Calculated densities of crystals of space group P6/mmm

The table covers 11 crystals of space group P6/mmm. Their densities were obtained from calculations with PBE in the unnamed code. The mean atomic mass is not a result of the calculations. It follows from the formula.

| crystal | mean atomic mass (u) | density (g/cm³) |
|---|---|---|
| Mg2BeS3 | 26 | 1.44 |
| ZrCl5 | 45 | 3.43 |
| GaN2 | 33 | 5.26 |
| Sr2HfF3 | 68 | 5.32 |
| HfBe2Si2 | 51 | 5.61 |
| CaPtH2 | 59 | 6.01 |
| HfNiP2 | 75 | 7.09 |
| Sc2Re | 92 | 8.34 |
| HfO2 | 70 | 11.52 |
| BaTa2Tl3 | 185 | 11.54 |
| TaN | 97 | 13.84 |

Across the table, mean atomic mass and density largely rise together. The trend does not hold for ZrCl5 compared with GaN2. With a mean atomic mass of 45 u against 33 u, ZrCl5 still has the lower density, 3.43 g/cm³ against 5.26 g/cm³. Despite heavier atoms, ZrCl5 is less dense than GaN2. The volume per atom accounts for this: 21.7 Å³ for ZrCl5, 10.3 Å³ for GaN2. In the table, Mg2BeS3 has the lowest density, 1.44 g/cm³, and TaN the highest, 13.84 g/cm³.